Band gap, effective electron mass, formation energy and effective hole mass for a set of crystals of space group P4/mmm

Listed below are 12 crystals of space group P4/mmm. For each, the band gap, effective electron mass, formation energy and effective hole mass were obtained by calculation with r2SCAN in GPAW. Calculations of this kind do not establish whether all of these crystals can be made. Some of them exist only on paper.

```
crystal	band gap (eV)	electron mass (mₑ)	formation energy (eV/atom)	hole mass (mₑ)
CaMgS2	2.8	0.350	-2.006	0.501
BaHfAl2O6	2.5	0.573	-3.090	2.102
Ba3ZrTi2O9	2.2	0.707	-3.430	1.276
CsPbBrCl2	2.1	0.229	-1.707	0.194
Tl2ICl	2.1	0.391	-0.962	0.340
NaAgCl2	1.9	0.325	-1.364	0.717
CsPbICl2	1.8	0.191	-1.601	0.184
Sr2CaAsBr3	1.8	0.426	-2.157	0.406
SrMgSe2	1.6	0.167	-1.748	0.384
ScAlN2	1.2	0.287	-1.609	0.327
SrCaPCl	0.5	0.268	-1.838	0.247
Pb4TeSe2S	0.3	0.148	-0.602	0.135
```

- Of all crystals listed, Ba3ZrTi2O9 has the largest effective electron mass (0.707 mₑ) and Pb4TeSe2S the smallest (0.148 mₑ).
- Crystals with a larger effective electron mass tend to have a larger effective hole mass as well.
- Of SrCaPCl and SrMgSe2, it is SrCaPCl that has the larger effective electron mass (0.268 mₑ, against 0.167 mₑ for SrMgSe2). Its effective hole mass, however, is smaller: 0.247 mₑ against 0.384 mₑ.
- The 3 crystals that contain lead have a mean effective electron mass of 0.189 mₑ. For the remaining crystals the mean is 0.388 mₑ.